## Effective hole mass and mean nearest-neighbour distance of crystals of space group I-4m2

Each row gives effective hole mass and mean nearest-neighbour distance for one of 8 crystals of space group I-4m2. The numbers were calculated with PBE, using VASP 6.6.1.

| crystal | hole mass (mₑ) | mean nearest-neighbour distance (Å) |
|---|---|---|
| NbAlSi2O8 | 1.931 | 1.694 |
| Be2HgTe2Se | 0.206 | 2.467 |
| Sc2GeS4 | 0.228 | 2.560 |
| Cd4HgS5 | 0.230 | 2.572 |
| Mg2Zn3O5 | 0.870 | 1.994 |
| Zn5Se3S2 | 0.274 | 2.417 |
| ScNbO4 | 1.786 | 2.020 |
| YNbO4 | 2.829 | 2.024 |

The largest mean nearest-neighbour distance in the table belongs to Cd4HgS5, at 2.572 Å. The smallest belongs to NbAlSi2O8, at 1.694 Å. Where the effective hole mass is larger, the mean nearest-neighbour distance is usually smaller. Cd4HgS5 and Be2HgTe2Se go against this tendency. Cd4HgS5 has the larger effective hole mass (0.230 mₑ against 0.206 mₑ), but its mean nearest-neighbour distance is larger (2.572 Å against 2.467 Å).